The table lists the mean nearest-neighbour distance and formation energy of 13 crystals of space group Pmmm, calculated with PBE in Quantum ESPRESSO. The mean atomic mass follows directly from the composition and is not a calculated quantity.

| crystal | mean atomic mass (u) | mean nearest-neighbour distance (Å) | formation energy (eV/atom) |
|---|---|---|---|
| W3TeO12 | 54.4 | 1.907 | −1.73 |
| TaAlB4 | 41.9 | 1.960 | −0.30 |
| Hf2TiGeO8 | 50.5 | 1.982 | −2.86 |
| ZrHfTiGeO8 | 43.2 | 1.984 | −2.83 |
| ZrTa3C4 | 85.3 | 2.245 | −0.74 |
| Hf2NbMoSi4 | 82.3 | 2.609 | −0.28 |
| GaNi2Cu2Ag3 | 79.7 | 2.620 | 0.05 |
| Ti2SiGe | 49.1 | 2.633 | −0.48 |
| FePt2Re | 158.1 | 2.686 | −0.07 |
| Hf2SiGe | 114.4 | 2.730 | −0.45 |
| ZnAlCuBi2 | 114.8 | 2.758 | 0.29 |
| TiAl | 37.4 | 2.834 | −0.20 |
| CsKNa2Au4 | 125.7 | 3.185 | −0.24 |

ZnAlCuBi2 has the highest formation energy in the table (0.29 eV/atom), and Hf2TiGeO8 has the lowest formation energy (−2.86 eV/atom). The formation energy follows the mean nearest-neighbour distance in most cases: a larger mean nearest-neighbour distance, a higher formation energy. Compare ZrTa3C4 and TaAlB4: mean nearest-neighbour distance 2.245 Å and 1.960 Å, formation energy −0.74 eV/atom and −0.30 eV/atom. Despite the larger mean nearest-neighbour distance, ZrTa3C4 has the lower formation energy. Crystals that contain oxygen, 3 in total, average −2.47 eV/atom in formation energy. The remaining crystals average −0.24 eV/atom.